**Results for films with (11-20) faces: mean nearest-neighbour distance and surface energy**

Computed values of the mean nearest-neighbour distance and surface energy are given for 8 films with (11-20) faces. We used MACE-MPA-0 within MACE.

```
crystal,crystal structure,film,mean nearest-neighbour distance (Å),surface energy (J/m²)
ScInN2(11-20),R-3m,8.1 Å,2.19,1.67
MgO(11-20),P6_3/mmc,8.7 Å,2.00,1.08
LuB2(11-20),P6/mmm,11.3 Å,2.05,2.52
AlInAsP(11-20),R3m,12.4 Å,2.45,0.48
Mg3HgSe2S2(11-20),P3m1,4.1 Å,2.53,0.23
Al2NiAg(11-20),R-3m,8.4 Å,2.50,1.08
MgZnO2(11-20),R3m,9.8 Å,1.95,1.15
Al2SbAs(11-20),R3m,10.6 Å,2.50,0.53
```

The surface energy reaches its maximum of 2.52 J/m² for LuB2(11-20). Its minimum, 0.23 J/m², belongs to Mg3HgSe2S2(11-20). We observe an inverse trend between the mean nearest-neighbour distance and the surface energy. Exceptions may occur. ScInN2(11-20) and MgO(11-20) form an exception. ScInN2(11-20) leads in mean nearest-neighbour distance, with 2.19 Å against 2.00 Å. Its surface energy is higher nonetheless, with 1.67 J/m² against 1.08 J/m².